Computed net spin moment per atom and work function for films with (100) faces

For 6 films with (100) faces, the table gives the net spin moment per atom and work function, all calculated in VASP at the PBEsol level. These calculations start from structures that were relaxed with PBE beforehand.

| crystal | crystal structure | film | net moment per atom (μB) | work function (eV) |
|---|---|---|---|---|
| FeCoPd(100) | I4mm | 7.2 Å | 1.7 | 4.32 |
| Fe2As(100) | P4/nmm | 9.2 Å | 1.4 | 4.64 |
| LiFeAs(100) | P4/nmm | 3.8 Å | 0.7 | 4.20 |
| Ni2Au(100) | C2/m | 19.6 Å | 0.4 | 5.25 |
| VO2(100) | – | 9 Å, O at the surface | 0.3 | 5.79 |
| TiTaO4(100) | I-4m2 | 7.9 Å | 0.1 | 3.69 |

Sorting by net spin moment per atom doesn't bring the work function into any clear order here. At 5.79 eV, the work function of VO2(100) is the largest work function here. The smallest work function is that of TiTaO4(100), at 3.69 eV.